### Calculated band gap, lattice parameter a and density of crystals with the zinc-blende structure that contain sulfur

Here we collect the band gap, lattice parameter a and density of 7 crystals with the zinc-blende structure that contain sulfur. The values come from calculations with r2SCAN, run in the unnamed plane-wave code.

| crystal | band gap (eV) | a (Å) | density (g/cm³) |
|---|---|---|---|
| BeS | 3.589 | 4.8686 | 2.364 |
| BaS | 3.068 | 7.0380 | 3.227 |
| ZnS | 2.703 | 5.3891 | 4.135 |
| CdS | 1.544 | 5.8779 | 4.725 |
| CuS | 0.000 | 5.1650 | 4.609 |
| NiS | 0.000 | 5.0023 | 4.816 |
| HgS | 0.000 | 5.9289 | 7.415 |

There is an inverse trend between the density and the band gap. Crystals with a higher density mostly show a smaller band gap. CdS and CuS go against this trend. CdS has the higher density of the two, 4.725 g/cm³ against 4.609 g/cm³. Yet its band gap is larger: 1.544 eV against 0.000 eV.